Crystals that contain cobalt: calculated densities of states near the Fermi level

Below are densities of states near the Fermi level of 7 crystals that contain cobalt. They come from r2SCAN calculations run in Quantum ESPRESSO. Structure relaxation was done separately, with LDA. No calculation was needed for the mean atomic mass. The formula gives it.

| crystal | structure | mean atomic mass (u) | DOS within 0.2 eV of the Fermi level (states/eV per atom) |
|---|---|---|---|
| Co2B | I4/mcm | 42.89 | 0.599 |
| Co2NiSi6 | P-3m1 | 38.34 | 0.206 |
| CoSi2 | fluorite | 38.37 | 0.312 |
| Al3CoAu | P3m1 | 67.37 | 0.216 |
| VCoO4 | Cmmm | 28.98 | 0.385 |
| Al6Co2Ni | P-3m1 | 37.61 | 0.554 |
| Zn3CoAu | P3m1 | 90.41 | 0.580 |

Co2B has the highest density of states near the Fermi level in the table, at 0.599 states/eV per atom. Co2NiSi6 has the lowest, at 0.206 states/eV per atom. No clear pattern links the mean atomic mass to the density of states near the Fermi level in this set.